The table below lists band gap, basal-plane thermal expansion coefficient at 300 K, lattice parameter c and volume per atom for 10 crystals of space group P4/nmm. All values were calculated with PBEsol in VASP.

```
crystal	band gap (eV)	basal-plane thermal expansion coefficient at 300 K (×10⁻⁶/K)	c (Å)	volume per atom (Å³)
CuW	0.0	5	5.495	13.865
LiBeAs	0.9	17	6.155	14.167
NaLiS	3.1	32	6.486	17.234
KLiS	3.1	28	6.912	21.017
RbLiS	2.9	29	7.195	22.861
ZrSiO	0.0	11	7.258	13.016
NaInSi	0.0	23	7.418	24.198
HfSiS	0.0	7	7.935	16.161
KZnSb	0.0	22	8.002	28.082
HfSnSe	0.0	13	8.242	21.023
```

As a general tendency, the band gap is larger in crystals whose basal-plane thermal expansion coefficient at 300 K is larger. An exception appears for NaInSi and LiBeAs, where NaInSi has the larger basal-plane thermal expansion coefficient at 300 K (23 ×10⁻⁶/K against 17 ×10⁻⁶/K) but a smaller band gap (0.0 eV against 0.9 eV). In this set, the basal-plane thermal expansion coefficient at 300 K spans 5 ×10⁻⁶/K (CuW) to 32 ×10⁻⁶/K (NaLiS).